Gap between filled and empty levels, change in volume per atom and maximum atomic spin moment in a set of point defects in crystals that contain oxygen

For 19 point defects in crystals that contain oxygen, the gap between filled and empty levels, change in volume per atom and maximum atomic spin moment were calculated with r2SCAN using the unnamed code. The results are collected in the following table.

\begin{tabular}{lrrrrr}
\hline
crystal & crystal structure & defect & gap between filled and empty levels (eV) & change in volume (\%) & max. spin moment of an atom (μB) \\
\hline
ScNbO4 & P2/c & Sn-doped, cell of 48 atoms & 0.000 & 0.66 & 0.27 \\
ZrSiO4 & I4\_1/a & As-doped, cell of 24 atoms & 0.970 & 7.57 & 0.33 \\
TiO2 & I4\_1/amd & La-doped, cell of 30 atoms & 0.000 & 7.59 & 0.20 \\
Ba2SnO4 & I4/mmm & P-doped, cell of 35 atoms & 0.701 & 5.03 & 0.46 \\
LiNbO3 & R3c & 12.5\% Si & 0.066 & -0.59 & 0.27 \\
CaFe2Si4O12 & C2 & N-doped, cell of 38 atoms & 1.062 & -0.33 & 3.97 \\
Ba4Zr3O10 & I4/mmm & Na-doped, cell of 34 atoms & 0.000 & -0.67 & 0.11 \\
CaGe2O5 & P-1 & B-doped, cell of 32 atoms & 0.976 & -1.65 & 0.51 \\
Ga2O3 & R-3c & 16.7\% N & 1.117 & 2.24 & 0.62 \\
MnIn2O4 & spinel & N-doped, cell of 28 atoms & 0.340 & -0.76 & 4.08 \\
MnHO2 & P2\_1/c & Cl-doped, cell of 32 atoms & 0.000 & 8.94 & 3.90 \\
CaMoO4 & I4\_1/a & P-doped, cell of 24 atoms & 0.871 & 7.33 & 0.38 \\
LaVO4 & P2\_1/c & Sn-doped, cell of 24 atoms & 1.123 & 2.98 & 0.71 \\
SnSiO4 & Cmmm & 6.25\% N & 2.066 & 0.94 & 0.67 \\
Ta2NiO6 & P4\_2/mnm & Cu-doped, cell of 36 atoms & 0.802 & 0.27 & 1.69 \\
InBiO3 & R3c & Ge-doped, cell of 40 atoms & 1.207 & -0.23 & 0.19 \\
BaTiO3 & R3m & Si-doped, cell of 35 atoms & 1.192 & 6.13 & 0.70 \\
MnAl2O4 & spinel & Bi-doped, cell of 56 atoms & 0.000 & 2.54 & 3.94 \\
CsPH2O4 & P2\_1 & 25\% Sn & 0.015 & 8.10 & 0.16 \\
\hline
\end{tabular}

Among the entries, Cl-doped MnHO2 has the largest change in volume per atom, at 8.94 %, and B-doped CaGe2O5 has the smallest change in volume per atom, at −1.65 %. For the crystals considered here, the gap between filled and empty levels and the change in volume per atom vary largely independently of each other. A similar gap between filled and empty levels does not imply a similar change in volume per atom. For As-doped ZrSiO4 and B-doped CaGe2O5, the gap between filled and empty levels is 0.970 eV and 0.976 eV, respectively, while the change in volume per atom is 7.57 % and −1.65 %.